Below are 8 crystals of space group I4/mmm that contain nickel with their maximum atomic spin moment, formation energy and volume per atom, as calculated in VASP with PBE.

| crystal | max. spin moment of an atom (μB) | formation energy (eV/atom) | volume per atom (Å³) |
|---|---|---|---|
| Ba3Ni4Si16 | 0.0 | -0.26 | 17.60 |
| HfCr2Ni9 | 1.8 | -0.16 | 11.65 |
| PrNi2Sb2 | 2.1 | -0.61 | 20.61 |
| Fe6Co4NiPd | 2.8 | -0.01 | 11.90 |
| ScCoNiSi3 | 0.0 | -0.64 | 14.27 |
| Mn2CoNi12Pt | 3.4 | -0.06 | 11.52 |
| Ni5B | 0.5 | 0.05 | 10.48 |
| YMn8Ni4 | 3.0 | -0.04 | 13.34 |

The formation energy ranges from -0.64 eV/atom for ScCoNiSi3 up to 0.05 eV/atom for Ni5B. There is a rough trend that the formation energy is lower where the volume per atom is larger. Fe6Co4NiPd and Mn2CoNi12Pt go the other way. Although the volume per atom of Fe6Co4NiPd (11.90 Å³) is larger than that of Mn2CoNi12Pt (11.52 Å³), the formation energy of Fe6Co4NiPd (-0.01 eV/atom) is higher than that of Mn2CoNi12Pt (-0.06 eV/atom). PBE usually gives volumes slightly larger than measured ones, so the densities come out slightly too low.